Values of formation energy, minimum optical phonon frequency and mean nearest-neighbour distance for 13 crystals of space group P-3m1 are given below. They were computed with MACE using MACE-MPA-0+D3(BJ).

| crystal | formation energy (eV/atom) | min. optical phonon at Γ (cm⁻¹) | mean nearest-neighbour distance (Å) |
|---|---|---|---|
| Mg2CdAs2 | −0.3646 | 58 | 2.69 |
| PtSnS4 | −0.4964 | 25 | 2.48 |
| Ga2SeS | −0.6588 | 25 | 2.40 |
| Mg2In2Te2S3 | −0.8485 | 23 | 2.57 |
| Mg2Ga2Te2S3 | −0.9475 | 28 | 2.43 |
| Mg2Al2Te2S3 | −1.0491 | 32 | 2.42 |
| Sc2GaInS6 | −1.1510 | 22 | 2.51 |
| HfSb2H2O6 | −1.5273 | −86 | 1.84 |
| KNaSeO4 | −1.5785 | −27 | 1.91 |
| Al2HgSiO6 | −2.1757 | 41 | 1.86 |
| Sr3ZrTi2O9 | −3.3980 | −61 | 2.13 |
| Sc2O3 | −3.6774 | 187 | 2.10 |
| LaYSc2O6 | −3.7203 | 82 | 2.11 |

A higher formation energy mostly goes with a larger mean nearest-neighbour distance. The tendency does not hold for Ga2SeS compared with Sc2GaInS6. Although Ga2SeS has the higher formation energy (−0.6588 eV/atom, against −1.1510 eV/atom for Sc2GaInS6), its mean nearest-neighbour distance of 2.40 Å is smaller than the 2.51 Å of Sc2GaInS6.

Negative values in the phonon frequency table denote imaginary frequencies. A structure with an imaginary frequency is not stable in the given form.